The data cover 9 crystals that contain antimony. Their minimum direct gaps were computed in VASP at the HSE06 level. The crystal structures had been relaxed with r2SCAN before these calculations. No calculation was needed for the mean atomic mass. The formula determines it.

<table>
<tr><th>crystal</th><th>minimum direct gap (eV)</th><th>mean atomic mass (u)</th></tr>
<tr><td>BSb (zinc blende)</td><td>3.5</td><td>66</td></tr>
<tr><td>K3SbS4 (I-43m)</td><td>3.5</td><td>46</td></tr>
<tr><td>Al5SbAs3P (R3m)</td><td>1.5</td><td>51</td></tr>
<tr><td>InAlSb2 (R3m)</td><td>1.1</td><td>96</td></tr>
<tr><td>Ga3SbAsP (Imm2)</td><td>1.1</td><td>73</td></tr>
<tr><td>Al2Ga3Sb5 (R3m)</td><td>1.0</td><td>87</td></tr>
<tr><td>AlInSbP (Pmm2)</td><td>0.9</td><td>74</td></tr>
<tr><td>PtSbAs (P2_13)</td><td>0.8</td><td>131</td></tr>
<tr><td>AlGaInSb3 (P6_3mc)</td><td>0.5</td><td>96</td></tr>
</table>

For the 5 crystals that contain aluminium, the minimum direct gap averages 1.0 eV. For all others it averages 2.2 eV. In most cases, the crystal with the larger minimum direct gap has the lower mean atomic mass. Some pairs break this pattern. Against the trend, the mean atomic mass of InAlSb2 is higher than that of AlInSbP, at 96 u against 74 u. This holds although the minimum direct gap of InAlSb2 is larger, at 1.1 eV against 0.9 eV.